Calculated distance to the site's neighbours and substitution energy of point defects in crystals that contain tungsten

For 12 point defects in crystals that contain tungsten, GPAW calculations at the PBE+D3(BJ) level give the distance to the site's neighbours and substitution energy shown below.

| crystal | crystal structure | defect | mean distance to neighbours (Å) | substitution energy (eV) |
|---|---|---|---|---|
| WMo3TeS7 | P3m1 | Sb-doped, cell of 36 atoms | 2.815 | 4.3 |
| WMoTeS3 | P-6m2 | Br-doped, cell of 36 atoms | 2.643 | 1.9 |
| NbWTeS3 | P3m1 | P-doped, cell of 24 atoms | 2.420 | 1.7 |
| WMoS4 | R3m | P-doped, +1% biaxial strain in the (0001) plane, cell of 24 atoms | 2.425 | 1.7 |
| WSeS | P-6m2 | P-doped, cell of 24 atoms | 2.432 | 1.3 |
| W2Se3S | P-6m2 | Te-doped, cell of 36 atoms | 2.698 | 0.9 |
| WMoTe2S2 | P3m1 | As-doped, cell of 24 atoms | 2.569 | 0.4 |
| NbWS4 | P-6m2 | Ta-doped, cell of 24 atoms | 2.447 | 0.0 |
| W2Mo2Se5S3 | P3m1 | Sc-doped, cell of 36 atoms | 2.596 | -0.2 |
| TaW3Te2S6 | P3m1 | I-doped, cell of 36 atoms | 3.112 | -0.3 |
| NbWSe4 | P-3m1 | Mo-doped, cell of 36 atoms | 2.544 | -0.4 |
| VWTe2S2 | P3m1 | Br-doped, cell of 24 atoms | 2.558 | -0.8 |

The distance to the site's neighbours is largest for I-doped TaW3Te2S6, at 3.112 Å, and smallest for P-doped NbWTeS3, at 2.420 Å. The distance to the site's neighbours does not follow the substitution energy in any clear way. The 3 entries that contain niobium average 2.470 Å in distance to the site's neighbours, against 2.650 Å for all other entries.

The defects are neutral. Their energies are for atoms exchanged with the pure elements.